Calculated volume per atom and Young's modulus of crystals that contain indium

Calculations with PET-OMat-S+D3(BJ) in UPET gave the volume per atom and Young's modulus listed here for 12 crystals that contain indium.

| crystal | volume per atom (Å³) | Young's modulus (GPa) |
|---|---|---|
| Al2GaInN4 (P4/mmm) | 9.9 | 338.04 |
| YAlInN3 (C2/m) | 11.7 | 270.67 |
| AlIn3N4 (P-43m) | 14.2 | 178.76 |
| Al2Ga5InP8 (Cm) | 20.8 | 113.63 |
| AlGa2In3P6 (P3m1) | 22.8 | 94.30 |
| GaInS3 (Cc) | 23.6 | 47.05 |
| InAgCl4 (C2/m) | 25.1 | 21.81 |
| AlIn4Sb2P3 (Cm) | 27.6 | 68.95 |
| InAgBr4 (P2_1/c) | 28.8 | 23.18 |
| GaIn3Te2S2 (P3m1) | 29.3 | 37.39 |
| AlGa4In2Sb7 (Imm2) | 30.6 | 64.89 |
| GaIn4Sb3As2 (Cm) | 31.1 | 58.14 |

The volume per atom and the Young's modulus tend to move in opposite directions: a larger volume per atom usually goes with a lower Young's modulus. AlGa4In2Sb7 departs from this pattern relative to InAgCl4. Its volume per atom is larger, 30.6 Å³ against 25.1 Å³, while its Young's modulus is higher, 64.89 GPa against 21.81 GPa. Al2GaInN4 has the highest Young's modulus, 338.04 GPa, while InAgCl4 has the lowest, 21.81 GPa. Of the crystals, 3 contain nitrogen. Their mean Young's modulus is 262.49 GPa, compared with 58.82 GPa for the remainder.